Crystals of space group P-62m and their density, mean nearest-neighbour distance and density of states near the Fermi level

So what we're looking at is density, mean nearest-neighbour distance and density of states near the Fermi level for 11 crystals of space group P-62m, all calculated with rev-vdW-DF2 in CP2K.

| crystal | density (g/cm³) | mean nearest-neighbour distance (Å) | DOS within 0.2 eV of the Fermi level (states/eV per atom) |
|---|---|---|---|
| ZrTiSi | 5.280 | 2.6676 | 0.71 |
| HfTiSi | 8.217 | 2.6485 | 0.56 |
| TiNbSi | 5.889 | 2.5821 | 0.87 |
| TiTaSi | 9.040 | 2.5745 | 0.89 |
| ZrRuP | 8.033 | 2.5530 | 0.64 |
| TaAs | 10.516 | 2.5363 | 0.46 |
| HfRuP | 11.453 | 2.5347 | 0.60 |
| Pd2Si | 9.285 | 2.4855 | 0.23 |
| TiRuP | 7.215 | 2.4616 | 0.76 |
| TaP | 9.812 | 2.4336 | 0.40 |
| TaN | 14.326 | 2.0804 | 0.09 |

If you sort by mean nearest-neighbour distance, the density mostly goes down, so a larger mean nearest-neighbour distance tends to come with a lower density. If you compare TiTaSi with TiRuP, it goes against the trend. TiTaSi has the larger mean nearest-neighbour distance (2.5745 Å against 2.4616 Å), and still its density (9.040 g/cm³) is higher than that of TiRuP (7.215 g/cm³). Take TiRuP 2.4616 Å, ZrRuP 2.5530 Å, HfRuP 2.5347 Å. Only one element changes, down the group, and the mean nearest-neighbour distance shows no steady rise or fall.